We consider 9 crystals that contain nitrogen. Their mean nearest-neighbour distance and density, given in the table, are results of SevenNet-0 calculations carried out in SevenNet. The mean atomic mass is given for reference. It is determined by the formula rather than by the calculations.

| crystal | structure | mean nearest-neighbour distance (Å) | density (g/cm³) | mean atomic mass (u) |
|---|---|---|---|---|
| Hf2GeN4 | R3m | 2.0165 | 9.3 | 69.4 |
| CrMoN2 | P3m1 | 2.0643 | 7.5 | 44.0 |
| TaW2N3 | P-62c | 2.2162 | 15.3 | 98.4 |
| GaBN2 | P3m1 | 1.6662 | 5.2 | 27.1 |
| Zr2NbN3 | I4/mmm | 2.2397 | 7.3 | 52.9 |
| Al3Ga2In3N8 | P3m1 | 1.9710 | 5.5 | 42.3 |
| ZnSiN2 | R3m | 1.7971 | 4.7 | 30.4 |
| HfTaN2 | P3m1 | 2.0363 | 11.5 | 96.9 |
| Al4N3F3 | C2 | 1.8936 | 3.5 | 20.7 |

The largest mean nearest-neighbour distance in the table belongs to Zr2NbN3 (2.2397 Å), the smallest to GaBN2 (1.6662 Å). On the whole, crystals with a higher mean atomic mass also have a larger mean nearest-neighbour distance. One exception is Hf2GeN4. Its mean atomic mass of 69.4 u exceeds the 44.0 u of CrMoN2, while its mean nearest-neighbour distance, at 2.0165 Å, is smaller than that of CrMoN2, at 2.0643 Å.